**Sheets that contain tellurium: band gap and ionisation energy**

The table below gives the band gap and ionisation energy of 12 sheets that contain tellurium. I calculated all values with r2SCAN in the unnamed plane-wave code.

```
crystal       band gap (eV)  ionisation energy (eV)
AsTeCl                2.190                    6.08
Ga3Te2Se              1.939                    5.40
Ga2In2Te2SeS          1.671                    5.77
LaTe2I2               1.346                    5.95
MoTe4Br               1.273                    5.30
YTe2I2                1.265                    5.81
WTe2                  1.113                    4.85
Bi2Sb4Te9             0.953                    5.25
BiSb3Te4Se2           0.883                    5.23
HfTiSi2Te8            0.829                    4.90
In2Sb4Te9             0.297                    5.09
HfTeS                 0.285                    4.86
```

- The band gap is largest for AsTeCl and smallest for HfTeS, with values of 2.190 eV and 0.285 eV.
- A larger band gap usually goes together with a higher ionisation energy in this table.
- The tendency does not hold for WTe2 and In2Sb4Te9. The band gap is 1.113 eV for WTe2 and 0.297 eV for In2Sb4Te9, so it is larger for WTe2, whereas the ionisation energy of WTe2 (4.85 eV) is lower than that of In2Sb4Te9 (5.09 eV).
- Ga3Te2Se and LaTe2I2 form another exception. In my results the band gap of Ga3Te2Se is 1.939 eV and that of LaTe2I2 is 1.346 eV, making it the larger band gap of the two. The ionisation energy of Ga3Te2Se, however, is 5.40 eV, which is lower than the 5.95 eV found for LaTe2I2.